Crystals that contain gallium: computed elastic constant C44 and transverse speed of sound

For 19 crystals that contain gallium, the elastic constant C44 and transverse speed of sound were calculated with MACE-MPA-0 using MACE 0.3.16. The values are given below.

| crystal | C44 (GPa) | transverse speed of sound (km/s) |
|---|---|---|
| AlGaAg2S4 (I-4) | 27.28 | 2.12 |
| Al4GaP5 (I-4m2) | 60.44 | 4.05 |
| Al2Ga3As2N3 (R3m) | 25.94 | 2.52 |
| GaInN2 (R-3m) | 93.12 | 3.42 |
| Li3NbGa3O8 (R-3m) | 24.02 | 3.08 |
| LuGaO3 (R3) | 40.48 | 2.82 |
| Al2Ga5As5P2 (R3m) | 32.97 | 2.93 |
| GaAg2BiO4 (P-3m1) | 15.00 | 1.74 |
| AlGa3Au4O8 (P-3m1) | 33.43 | 2.35 |
| GaIn3S6 (R3) | 15.61 | 2.13 |
| GaIn5SbAs5 (P3m1) | 18.12 | 1.99 |
| LaGa2 (P6/mmm) | 50.58 | 2.77 |
| AlGaBiSb (R3m) | 19.22 | 1.97 |
| YSc2Ga2N5 (R-3m) | 77.03 | 3.81 |
| Zn2GaNi3 (P4/mmm) | 100.02 | 2.25 |
| AlGa2Sb3 (P3m1) | 22.11 | 2.28 |
| AlGa2Sb2As (P3m1) | 22.71 | 2.33 |
| Gd2AlGaO6 (R3) | 60.55 | 2.89 |
| Sc3AlGaN5 (R3m) | 109.94 | 5.08 |

In terms of transverse speed of sound, Sc3AlGaN5 comes out on top with 5.08 km/s, and GaAg2BiO4 at the bottom with 1.74 km/s. On the whole, transverse speed of sound increases along with elastic constant C44: where the elastic constant C44 is higher, the transverse speed of sound is usually higher too. Exceptions exist, such as Zn2GaNi3 compared with Li3NbGa3O8. The elastic constant C44 of Zn2GaNi3 (100.02 GPa) is higher than that of Li3NbGa3O8 (24.02 GPa), but its transverse speed of sound (2.25 km/s) is lower than 3.08 km/s. The mean transverse speed of sound is 3.71 km/s for the 4 crystals that contain nitrogen and 2.51 km/s for all others in the table.